For 12 crystals that contain oxygen, the effective hole masses given here were obtained from calculations with WC, performed in FLEUR. Structural relaxation preceded these calculations and was performed with PBE. Of the quantities listed, the mean atomic mass alone is taken from the formula and not from the calculations.

```
crystal           structure  hole mass (mₑ)  mean atomic mass (u)
Si3CO8                 Cmmm            1.45                    19
TiGeO4                 Pmmm            1.63                    31
YAlO3      cubic perovskite            0.74                    33
K8SeO3                Pm-3m            4.33                    37
Ge3SnO8                Cmmm            1.40                    39
GeSnO4                 Cmmm            1.42                    43
HfSiO4                 Cmmm            1.80                    45
AlIn3O6                  R3            3.12                    47
HfSiSn2O8               P-1            2.80                    48
LuAlO3                  R3c            1.76                    50
Cu3AgO2                R-3m            0.56                    55
PbTiO3     cubic perovskite            0.44                    61
```

Within this table, the effective hole mass and the mean atomic mass show no clear relation to each other. The largest effective hole mass in the table belongs to K8SeO3, with 4.33 mₑ. The smallest effective hole mass is that of PbTiO3, with 0.44 mₑ.